I computed maximum zone-centre phonon frequency without LO shift, volume per atom and minimum optical phonon frequency for 13 crystals that contain mercury with r2SCAN, using GPAW. The results are in the table.

```
crystal,"max. phonon at Γ, no LO shift (cm⁻¹)",volume per atom (Å³),min. optical phonon at Γ (cm⁻¹)
Hg3PbTe4 (P-43m),117.4,38.6,10
HgTe (P6_422),142.8,31.7,-26
Zn3HgTe2Se2 (Pmm2),210.2,27.0,22
ZnCdHgSe3 (P3m1),216.3,27.0,23
Zn3HgSe4 (P3m1),233.7,24.3,26
MgHg3Te4 (P-43m),243.5,35.1,19
Hg2TeS (P6_3mc),254.1,30.8,13
MgHgTeSe (Pmm2),272.1,31.2,27
CdHg3TeS3 (P3m1),275.6,28.2,11
CdHgS2 (P-4m2),279.0,25.8,29
Cd2HgS3 (I-4m2),282.5,25.6,32
MgCdHgSe3 (P3m1),287.6,28.3,21
ZnHgS2 (P3m1),329.7,22.6,40
```

Where the volume per atom is larger, the minimum optical phonon frequency is mostly lower. MgHgTeSe and Zn3HgTe2Se2 go against this. MgHgTeSe has the larger volume per atom (31.2 Å³ against 27.0 Å³), yet its minimum optical phonon frequency is higher: 27 cm⁻¹ against 22 cm⁻¹. A further case is MgHg3Te4 and CdHg3TeS3. MgHg3Te4 has a larger volume per atom than CdHg3TeS3 (35.1 Å³ vs. 28.2 Å³), while its minimum optical phonon frequency is higher (19 cm⁻¹ vs. 11 cm⁻¹). Crystals that contain tellurium (7 of them) show a mean volume per atom of 31.8 Å³. The others show 25.6 Å³. In this table I list a negative frequency where the mode is imaginary. An imaginary mode means the structure is not stable in this form.